**Calculated volume per atom, minimum optical phonon frequency and bulk modulus of elemental crystals**

For this part of the work we calculated the volume per atom, minimum optical phonon frequency and bulk modulus of 8 elemental crystals, using PBEsol as implemented in VASP, and the results are collected in the table below.

```json
[
  {"crystal": "Pt", "structure": "P6_3/mmc", "volume per atom (Å³)": 15.06, "min. optical phonon at Γ (cm⁻¹)": 25.01, "bulk modulus (GPa)": 288},
  {"crystal": "Au", "structure": "hcp", "volume per atom (Å³)": 17.02, "min. optical phonon at Γ (cm⁻¹)": 39.26, "bulk modulus (GPa)": 174},
  {"crystal": "Bi", "structure": "R-3m", "volume per atom (Å³)": 34.42, "min. optical phonon at Γ (cm⁻¹)": 65.89, "bulk modulus (GPa)": 39},
  {"crystal": "Lu", "structure": "hcp", "volume per atom (Å³)": 27.91, "min. optical phonon at Γ (cm⁻¹)": 72.94, "bulk modulus (GPa)": 51},
  {"crystal": "Cu", "structure": "R-3m", "volume per atom (Å³)": 11.35, "min. optical phonon at Γ (cm⁻¹)": 100.33, "bulk modulus (GPa)": 166},
  {"crystal": "Si", "structure": "R-3", "volume per atom (Å³)": 17.75, "min. optical phonon at Γ (cm⁻¹)": 119.50, "bulk modulus (GPa)": 86},
  {"crystal": "P", "structure": "R-3m", "volume per atom (Å³)": 15.10, "min. optical phonon at Γ (cm⁻¹)": 253.60, "bulk modulus (GPa)": 68},
  {"crystal": "Be", "structure": "hcp", "volume per atom (Å³)": 7.86, "min. optical phonon at Γ (cm⁻¹)": 472.20, "bulk modulus (GPa)": 124}
]
```

- The highest bulk modulus in the table belongs to Pt (288 GPa), and the lowest to Bi (39 GPa).
- The table suggests that a higher bulk modulus goes, more often than not, with a smaller volume per atom.
- Against this trend, Pt combines a higher bulk modulus than Be (288 GPa versus 124 GPa) with a volume per atom that is larger (15.06 Å³ versus 7.86 Å³).